Listed below are 16 crystals of space group R-3m with their Fermi velocity and density. The values were calculated in VASP at the r2SCAN level.

```
crystal  mean Fermi velocity (×10⁵ m/s)  density (g/cm³)
ReW3                               6.94             19.8
IrPb                               5.71             16.7
AgAu                              14.16             14.6
AlW2C                              3.78             12.8
PdRu                               4.05             12.1
TaMo3                              7.76             12.0
ThPb                               5.17             12.0
NiCu                               3.68              9.3
TaGaO2                             6.93              9.1
NbCu                               5.65              8.5
GaCuTe2                            6.61              7.1
TiTaSi2                            4.40              7.1
InSb                               9.78              7.0
LaNi2Si                            4.56              6.8
MgSn                              13.70              5.0
Al2TeS                             7.40              4.2
```

In this set of crystals, the density gave no clear indication of the Fermi velocity. Of the crystals in the table, ReW3 had the highest density, at 19.8 g/cm³, and Al2TeS the lowest, at 4.2 g/cm³.